### Table of maximum atomic spin moment and gap between filled and empty levels for silver-doped crystals

GPAW 26.7.0 was used with HSE06@PBE to calculate the maximum atomic spin moment and gap between filled and empty levels of the 9 silver-doped crystals tabulated below. Structures were taken as relaxed with PBE prior to the calculations reported here.

```
crystal  crystal structure                      defect  max. spin moment of an atom (μB)  gap between filled and empty levels (eV)
CaF2                  Pnma  Ag-doped, cell of 24 atoms                             0.554                                     2.364
CaCdF4                Pmmn  Ag-doped, cell of 24 atoms                             0.566                                     2.351
MgSbF5              P2_1/c  Ag-doped, cell of 28 atoms                             0.534                                     1.508
Si2GeO6                 C2  Ag-doped, cell of 36 atoms                             0.186                                     0.811
Zn2SiO4              I-42d  Ag-doped, cell of 28 atoms                             0.393                                     1.448
SiO2                 I-42d  Ag-doped, cell of 24 atoms                             0.827                                     1.578
Si3SnO8               Immm  Ag-doped, cell of 48 atoms                             0.399                                     1.359
MgZnO2               P-4m2  Ag-doped, cell of 32 atoms                             0.305                                     1.043
Si3GeO8               C2/m  Ag-doped, cell of 36 atoms                             0.371                                     1.663
```

Across the set, gap between filled and empty levels ranges from 0.811 eV for Ag-doped Si2GeO6 to 2.364 eV for Ag-doped CaF2. There is a broad tendency for a larger maximum atomic spin moment to go with a larger gap between filled and empty levels.

Ag-doped MgSbF5 and Ag-doped Si3GeO8 go against this tendency. The maximum atomic spin moment of Ag-doped MgSbF5 is larger (0.534 μB compared with 0.371 μB), but its gap between filled and empty levels, at 1.508 eV, is smaller than the 1.663 eV of Ag-doped Si3GeO8. Taking only the 6 crystals that contain oxygen, the mean gap between filled and empty levels comes to 1.317 eV. The other crystals give a mean of 2.074 eV.